# Calculated values of Fermi velocity and density of states near the Fermi level, crystals that contain tin

The following 9 crystals that contain tin were calculated with optB88-vdW in SIESTA. The table gives their Fermi velocity and density of states near the Fermi level. The crystal structures were relaxed with r2SCAN before these calculations. The column for mean atomic mass is derived from the formula of each crystal and involves no calculation.

```
crystal          mean atomic mass (u)  mean Fermi velocity (×10⁵ m/s)  DOS within 0.2 eV of the Fermi level (states/eV per atom)
Pd3Sn (Fm-3m)                     109                            8.35                                                       0.42
Si3Sn (Fm-3m)                      51                           12.77                                                       0.54
Fe2CoSn (F-43m)                    72                            3.23                                                       0.72
Fe2NiSn (F-43m)                    72                            3.63                                                       0.70
Fe2RuSn (F-43m)                    83                            3.07                                                       0.67
Fe2PtSn (F-43m)                   106                            4.93                                                       0.50
Ag3Sn (Fm-3m)                     111                           11.62                                                       0.22
Fe2IrSn (F-43m)                   106                            3.77                                                       0.58
Ni3Sn (Fm-3m)                      74                            4.74                                                       0.69
```

The largest and smallest values of Fermi velocity are found for Si3Sn (12.77 ×10⁵ m/s) and Fe2RuSn (3.07 ×10⁵ m/s) respectively. In general, a higher Fermi velocity goes with a lower density of states near the Fermi level in this table.

Compare Si3Sn and Pd3Sn: the Fermi velocity is 12.77 ×10⁵ m/s for Si3Sn and 8.35 ×10⁵ m/s for Pd3Sn, so Si3Sn has the higher Fermi velocity. Its density of states near the Fermi level is nevertheless higher, at 0.54 states/eV per atom against 0.42 states/eV per atom. A further case concerns Fe2NiSn and Fe2RuSn. Here Fe2NiSn has the higher Fermi velocity, 3.63 ×10⁵ m/s against 3.07 ×10⁵ m/s for Fe2RuSn, and its density of states near the Fermi level (0.70 states/eV per atom) is still higher than that of Fe2RuSn (0.67 states/eV per atom). Of the crystals listed, 5 contain iron. Their mean Fermi velocity is 3.73 ×10⁵ m/s, while the others average 9.37 ×10⁵ m/s.